Crystals of space group I-42d compared by lattice parameter c, band gap and minimum optical phonon frequency

Using CP2K 2026.2 with rev-vdW-DF2, we obtained the lattice parameter c, band gap and minimum optical phonon frequency of 6 crystals of space group I-42d, listed in the table below.

```
crystal    c (Å)  band gap (eV)  min. optical phonon at Γ (cm⁻¹)
GaAuTe2  12.4480           0.00                            −32.7
CdGeP2   10.9765           0.53                             53.7
GaAuS2   10.7520           0.00                            −46.0
GaCuS2   10.6244           0.45                             43.8
LiGaS2   10.3995           2.75                            100.2
GeSnP2    8.2582           0.00                             58.5
```

Crystals with a larger lattice parameter c mostly have a lower minimum optical phonon frequency. GaAuTe2 and GaAuS2 go against this tendency. GaAuTe2 has the larger lattice parameter c (12.4480 Å against 10.7520 Å), yet its minimum optical phonon frequency, −32.7 cm⁻¹, is higher than that of GaAuS2, −46.0 cm⁻¹. The minimum optical phonon frequency is highest for LiGaS2 at 100.2 cm⁻¹ and lowest for GaAuS2 at −46.0 cm⁻¹. The lattice parameter c barely separates GaAuS2 (10.7520 Å) from GaCuS2 (10.6244 Å), while the minimum optical phonon frequency does: −46.0 cm⁻¹ against 43.8 cm⁻¹. The phonon table lists imaginary frequencies as negative values. Any such value shows that the structure in its present form is not stable.